Calculated minimum optical phonon frequency, density, volume per atom and maximum zone-centre phonon frequency without LO shift of crystals of space group R32

This table lists the minimum optical phonon frequency, density, volume per atom and maximum zone-centre phonon frequency without LO shift of 11 crystals of space group R32. All values were calculated with SevenNet-l3i5 in SevenNet.

```
crystal    min. optical phonon at Γ (cm⁻¹)  density (g/cm³)  volume per atom (Å³)  max. phonon at Γ, no LO shift (cm⁻¹)
SrAl2SnO6                          -215.02             5.51                10.744                                   780
HgGeO3                              -60.73             8.71                12.248                                   651
BaLaSn2O6                          -118.50             6.75                15.000                                   441
Au5As                               -55.84            15.88                18.465                                   104
IrRu5                                98.32            13.75                14.042                                   223
Sc2NbPbO6                          -223.16             6.05                13.336                                   655
Ca2SiCO6                            120.21             2.65                13.536                                  1330
LaYAl2Se6                          -104.93             5.25                23.888                                   284
HfTi2PbO6                          -199.09             7.96                12.050                                   568
CaHfRu2O6                          -228.50             7.52                11.414                                   605
Cu5As                                81.24             8.59                12.653                                   221
```

As a rule, the maximum zone-centre phonon frequency without LO shift is lower where the density is higher. This is a tendency, not a strict law. Compare HgGeO3 with LaYAl2Se6. Although HgGeO3 has the higher density (8.71 g/cm³, against 5.25 g/cm³), its maximum zone-centre phonon frequency without LO shift of 651 cm⁻¹ is higher than the 284 cm⁻¹ of LaYAl2Se6. Ca2SiCO6 has the highest maximum zone-centre phonon frequency without LO shift in the table, at 1330 cm⁻¹. The lowest maximum zone-centre phonon frequency without LO shift belongs to Au5As, at 104 cm⁻¹.

Negative entries in the phonon frequency table are how we record imaginary frequencies. An imaginary frequency means the structure is not stable in this form.